# Poisson's ratio and shear modulus in a set of crystals that contain oxygen

For this report, the Poisson's ratio and shear modulus of 14 crystals that contain oxygen were calculated with SevenNet-0 using SevenNet 0.13.0, and the results are collected in the following table.

| crystal | Poisson's ratio | shear modulus (GPa) |
|---|---|---|
| Ba3TiTa2O9 (P-3m1) | 0.281 | 79.52 |
| MgTiO3 (C2/c) | 0.297 | 49.06 |
| Ba2ZnB6O12 (R-3) | 0.315 | 24.18 |
| Sc3InO6 (R3) | 0.320 | 66.78 |
| ZrHfSnO6 (P3m1) | 0.321 | 85.43 |
| TaVCdO6 (Cm) | 0.326 | 39.16 |
| CaCdSn2O6 (R3) | 0.337 | 46.57 |
| AlInO3 (cubic perovskite) | 0.337 | 68.76 |
| Mg4Cd3O7 (Imm2) | 0.355 | 33.11 |
| AlCuW2O8 (P2) | 0.372 | 44.51 |
| TaNbV2O8 (C222) | 0.375 | 41.17 |
| In2Ag3BiO6 (C2/m) | 0.401 | 19.85 |
| ScInO3 (cubic perovskite) | 0.410 | 23.79 |
| CuSbSO (R3m) | 0.421 | 8.28 |

There is a tendency in the table for a higher shear modulus to go together with a lower Poisson's ratio, even if not every crystal fits it. Not all crystals fit this pattern, as the case of CaCdSn2O6 and Ba2ZnB6O12 shows: the shear modulus of CaCdSn2O6 is higher (46.57 GPa against 24.18 GPa), while its Poisson's ratio is higher (0.337 against 0.315). This is not the only exception, as the values for ZrHfSnO6 and MgTiO3 show too: at 85.43 GPa, the shear modulus of ZrHfSnO6 is higher than the 49.06 GPa of MgTiO3, but the Poisson's ratio of ZrHfSnO6, 0.321, is higher than the 0.297 of MgTiO3. Of all the crystals in the table, CuSbSO has the highest Poisson's ratio at 0.421, while Ba3TiTa2O9 has the lowest Poisson's ratio at 0.281.